The table lists the minimum direct gap, ionisation energy and electron affinity of 15 films with (11-20) faces that contain silicon, calculated with PBE in GPAW 26.7.0.

| crystal | crystal structure | film | minimum direct gap (eV) | ionisation energy (eV) | electron affinity (eV) |
|---|---|---|---|---|---|
| CaMgAl4Si4(11-20) | – | 8 Å, Mg at the surface | 0.3 | 4.324 | 4.18 |
| Si(11-20) | R-3 | 16.5 Å, H-capped | 0.4 | 4.382 | 4.09 |
| ZnSiP2(11-20) | P3m1 | 9.5 Å | 0.5 | 4.934 | 4.77 |
| Si3GeSnC3(11-20) | P3m1 | 6.8 Å | 0.6 | 4.557 | 4.12 |
| SiSnC2(11-20) | R3m | 10.0 Å | 0.6 | 4.979 | 4.58 |
| ZnSiSb2(11-20) | P3m1 | 4.3 Å | 0.9 | 5.075 | 4.29 |
| Si3SnC4(11-20) | P3m1 | 6.4 Å | 0.9 | 5.233 | 4.48 |
| SiGe(11-20) | R3m | 9.9 Å, H-capped | 1.0 | 4.561 | 3.56 |
| Si3Ge(11-20) | R3m | 7.8 Å, H-capped | 1.2 | 4.701 | 3.49 |
| SiGe3(11-20) | P3m1 | 10.0 Å, H-capped | 1.3 | 4.569 | 3.44 |
| SiGe5(11-20) | P3m1 | 8.1 Å, H-capped | 1.3 | 4.529 | 3.49 |
| SiGe2Sn(11-20) | P3m1 | 8.3 Å, H-capped | 1.4 | 4.694 | 3.46 |
| SiGeSn2(11-20) | R3m | 6.5 Å, H-capped | 1.5 | 4.639 | 3.43 |
| Si5Sn(11-20) | P3m1 | 6.0 Å, H-capped | 1.5 | 4.862 | 3.38 |
| Si5Ge(11-20) | P3m1 | 3.9 Å, H-capped | 2.1 | 5.102 | 2.98 |

Across the table, the electron affinity largely falls as the minimum direct gap rises. The trend does not hold for Si3SnC4(11-20) compared with Si(11-20). With a minimum direct gap of 0.9 eV against 0.4 eV, Si3SnC4(11-20) still has the larger electron affinity, 4.48 eV against 4.09 eV. The 8 crystals that contain germanium have a mean minimum direct gap of 1.3 eV. For the others, the mean is 0.7 eV. Si5Ge(11-20) has the largest minimum direct gap in the table (2.1 eV), and CaMgAl4Si4(11-20) has the smallest minimum direct gap (0.3 eV).